# Computed transverse speed of sound and elastic constant C12 of crystals of space group P4/mmm

For 15 crystals of space group P4/mmm I ran PBEsol calculations in the unnamed code. The table gives the resulting transverse speed of sound and elastic constant C12.

| crystal | transverse speed of sound (km/s) | C12 (GPa) |
|---|---|---|
| GaAlN2 | 5.61 | 28.23 |
| FeSi2 | 5.10 | 83.00 |
| Mg2HfTiO6 | 4.05 | 171.69 |
| SrFeO2 | 3.72 | 64.48 |
| NbRu3Si2 | 3.27 | 148.46 |
| Ti3AlCu2 | 3.11 | 107.55 |
| HfSF2 | 3.07 | 10.86 |
| Nb5Mo3 | 2.83 | 133.48 |
| TiNb2Ru3 | 2.78 | 172.60 |
| Sc2GaAg | 2.56 | 32.65 |
| Ti2NiW | 2.53 | 182.03 |
| HfRu2Ge | 2.48 | 180.31 |
| TiTaGe2 | 2.46 | 168.87 |
| Nb2CuRu | 2.37 | 172.95 |
| NbRu | 2.36 | 223.35 |

Crystals with a higher elastic constant C12 mostly have a lower transverse speed of sound. Mg2HfTiO6 and Sc2GaAg go against this. Mg2HfTiO6 has the higher elastic constant C12 (171.69 GPa against 32.65 GPa), yet its transverse speed of sound is higher: 4.05 km/s against 2.56 km/s. NbRu has the highest elastic constant C12 in the table, 223.35 GPa. HfSF2 has the lowest, 10.86 GPa.